Crystals of space group Ibam, calculated lattice parameter c and lattice parameter b

The lattice parameter c and lattice parameter b of 9 crystals of space group Ibam in this table come from PET-OMat-S+D3(BJ) calculations in UPET.

```
crystal	c (Å)	b (Å)
SiSe2	5.8213	9.521
BeCl2	5.1795	9.784
SiS2	5.5131	9.860
BeBr2	5.5029	10.404
Na2CdSe2	6.2932	11.291
Na2MgSe2	6.2150	11.294
Na2ZnSe2	6.0339	11.567
Na3AlP2	5.9510	13.185
Cs2MnS2	6.4251	13.824
```

The lattice parameter c and the lattice parameter b tend to rise together: a larger lattice parameter c mostly comes with a larger lattice parameter b. The trend fails for Na2CdSe2 against Na3AlP2. Lattice parameter c: 6.2932 Å and 5.9510 Å. Lattice parameter b: 11.291 Å and 13.185 Å. So Na2CdSe2 has the larger lattice parameter c, yet its lattice parameter b is smaller. The largest lattice parameter c belongs to Cs2MnS2 (6.4251 Å), the smallest to BeCl2 (5.1795 Å). Among the 4 crystals that contain sodium, the mean lattice parameter c is 6.1233 Å. Among the others it is 5.6884 Å.